**Scandium vacancies: defect formation energy, outward shift of the neighbours and maximum shift of a host atom**

Below are 8 scandium vacancies with their defect formation energy, outward shift of the neighbours and maximum shift of a host atom. We computed them with MACE-MPA-0, using MACE 0.3.16.

\begin{tabular}{lrrrrr}
\hline
crystal & crystal structure & defect & defect formation energy (eV) & mean outward shift of neighbours (Å) & max. shift of a host atom (Å) \\
\hline
ScPt3 & Cu3Au type & Sc vacancy, cell of 31 atoms & 0.6 & -0.036 & 0.036 \\
ScSn3 & P6\_3/mmc & Sc vacancy, cell of 23 atoms & 1.3 & -0.017 & 0.139 \\
ScTiN2 & R-3m & Sc vacancy, cell of 27 atoms & 4.1 & 0.095 & 0.096 \\
Y2ScAlO6 & R-3 & Sc vacancy, cell of 39 atoms & 11.8 & 0.095 & 0.412 \\
ScAlCu2O4 & P-3m1 & Sc vacancy, cell of 31 atoms & 9.5 & 0.126 & 0.127 \\
Sc3Ga2InN6 & Cm & Sc vacancy (site 2 of 3), cell of 23 atoms & 6.5 & 0.128 & 0.146 \\
ScAlN2 & R3m & Sc vacancy, cell of 27 atoms & 8.2 & 0.168 & 0.273 \\
LaSc2GaO6 & R3 & Sc vacancy (site 2 of 2), cell of 39 atoms & 11.3 & 0.299 & 0.367 \\
\hline
\end{tabular}

The defect formation energy is highest for the Sc vacancy in Y2ScAlO6, with 11.8 eV, and lowest for the Sc vacancy in ScPt3, with 0.6 eV. The defect formation energy and the maximum shift of a host atom mostly go together: a higher defect formation energy usually means a larger maximum shift of a host atom. Not all crystals follow this. The Sc vacancy in ScAlCu2O4 has a higher defect formation energy than the Sc vacancy in Sc3Ga2InN6, 9.5 eV against 6.5 eV. Its maximum shift of a host atom, 0.127 Å, is still smaller than the 0.146 Å of the Sc vacancy in Sc3Ga2InN6. Defect energies are for neutral defects, with atoms exchanged with the pure elements.